Tabulated are calculated change in volume per atom, density of states near the Fermi level and distance to the site's neighbours (PBEsol, VASP) for 7 point defects in crystals that contain titanium.

| crystal | crystal structure | defect | change in volume (%) | DOS within 0.4 eV of the Fermi level (states/eV per atom) | mean distance to neighbours (Å) |
|---|---|---|---|---|---|
| Ti2CO | R-3m | 25% Hf | 5.744 | 0.4 | 2.23 |
| HfTi3N2 | Amm2 | 8.33% Sn | 2.299 | 0.5 | 2.36 |
| Ti | hcp | 6.25% Hf | 1.915 | 1.2 | 2.92 |
| TiWN2 | P-6m2 | 25% C | 1.413 | 0.4 | 2.16 |
| Hf2Ti2C3N | R3m | 16.7% B | 1.363 | 0.2 | 2.31 |
| Ti3WSi4 | Pmm2 | Sc-doped, cell of 32 atoms | 1.189 | 0.6 | 2.81 |
| TiC | rock salt | Mo-doped, cell of 32 atoms | -0.029 | 0.2 | 2.15 |

Distance to the site's neighbours and density of states near the Fermi level tend to increase together across the table. The trend does not hold for Hf2Ti2C3N with 16.7% B and TiWN2 with 25% C: with a larger distance to the site's neighbours (2.31 Å against 2.16 Å), Hf2Ti2C3N with 16.7% B has a lower density of states near the Fermi level (0.2 states/eV per atom against 0.4 states/eV per atom).